# Table of elastic constant C13, density, elastic constant C44 and estimated Vickers hardness, crystals that contain indium

Calculations with PET-OMAD-S in UPET 0.3.1 were carried out for 8 crystals that contain indium. The table gives the resulting elastic constant C13, density, elastic constant C44 and estimated Vickers hardness.

```
crystal,structure,C13 (GPa),density (g/cm³),C44 (GPa),estimated Vickers hardness (GPa)
AlIn3Sb4,P-4m2,35.2,5.4,28.55,3.21
In3As2N,I-4m2,58.4,6.0,35.11,4.32
In5Sb2P3,I-4m2,44.2,5.2,30.26,3.43
Al4InSb5,R3m,25.9,4.6,23.45,4.08
AlIn2Sb2P,P3m1,29.1,5.0,21.43,3.65
AlGa3In2N6,P3m1,93.3,6.1,63.95,11.55
GaIn3Sb4,R3m,24.5,5.7,18.57,3.17
Al2InSb3,I-4m2,35.6,4.8,31.92,3.77
```

- Crystals with a higher elastic constant C44 tend to have a higher estimated Vickers hardness as well.
- Comparing AlIn3Sb4 with AlIn2Sb2P gives a counterexample. The elastic constant C44 is higher for AlIn3Sb4 (28.55 GPa against 21.43 GPa), while the estimated Vickers hardness is lower (3.21 GPa against 3.65 GPa).
- AlGa3In2N6 shows the highest estimated Vickers hardness, 11.55 GPa, whereas GaIn3Sb4 shows the lowest, 3.17 GPa.